All elastic constant C33, Debye temperature and Young's modulus values for the 11 crystals of space group P3m1 that contain carbon below were calculated in UPET at the PET-MAD-S 1.6 level.

| crystal | C33 (GPa) | elastic Debye temperature (K) | Young's modulus (GPa) |
|---|---|---|---|
| Si3Ge2PbC2 | 180.5 | 370 | 117 |
| NbSi3Ge2C2 | 266.8 | 422 | 121 |
| Si3Ge2SnC2 | 252.0 | 461 | 150 |
| Si3C | 339.8 | 695 | 179 |
| Nb5MoB3C3 | 338.6 | 533 | 264 |
| Ti3Al2WC2 | 280.0 | 597 | 277 |
| Hf2MoCN2 | 359.3 | 462 | 301 |
| Zr2MoCN2 | 392.1 | 586 | 312 |
| WMoC | 474.9 | 446 | 327 |
| Ti2MoCN2 | 412.4 | 684 | 328 |
| HfNbW4C6 | 435.0 | 473 | 354 |

The Young's modulus and the elastic constant C33 tend to rise together: where the Young's modulus is higher, the elastic constant C33 is mostly higher too. This is not without exceptions. Ti3Al2WC2, whose Young's modulus of 277 GPa is higher than that of Si3C (179 GPa), has an elastic constant C33 of 280.0 GPa, which is lower than the 339.8 GPa of Si3C.